## Crystals of space group P-4m2 that contain palladium: volume per atom, lattice parameter c and density of states near the Fermi level

The volume per atom, lattice parameter c and density of states near the Fermi level shown for these 13 crystals of space group P-4m2 that contain palladium come from PBEsol calculations run in GPAW.

| crystal | volume per atom (Å³) | c (Å) | DOS within 0.2 eV of the Fermi level (states/eV per atom) |
|---|---|---|---|
| FeCo2Ni4Pd | 11.126 | 7.034 | 1.10 |
| Fe2Co3Pd3 | 12.442 | 7.287 | 0.73 |
| MnCoNi3Pd3 | 12.479 | 7.411 | 1.08 |
| AlFeNi3Pd3 | 12.547 | 7.388 | 0.75 |
| AlFeCo3Pd3 | 12.615 | 7.227 | 0.91 |
| AlFeCu3Pd3 | 13.017 | 7.602 | 0.60 |
| Ti2MnAl2FePd2 | 13.428 | 6.008 | 0.43 |
| MnCoPd3Pt3 | 14.212 | 7.727 | 1.21 |
| NiPd2IrGe2 | 14.298 | 6.357 | 0.38 |
| NiPd2PtSi2 | 14.518 | 5.505 | 0.51 |
| NiPd2MoGe2 | 14.552 | 6.752 | 1.06 |
| Mn2AgPdAs2 | 16.039 | 6.496 | 0.62 |
| Au2PdSn2Sb | 22.727 | 6.345 | 0.43 |

A higher density of states near the Fermi level mostly goes with a larger lattice parameter c. One exception is FeCo2Ni4Pd. It has a higher density of states near the Fermi level than AlFeCu3Pd3, 1.10 states/eV per atom against 0.60 states/eV per atom, but a smaller lattice parameter c, 7.034 Å against 7.602 Å. MnCoPd3Pt3 has the highest density of states near the Fermi level in the table (1.21 states/eV per atom). The lowest belongs to NiPd2IrGe2 (0.38 states/eV per atom).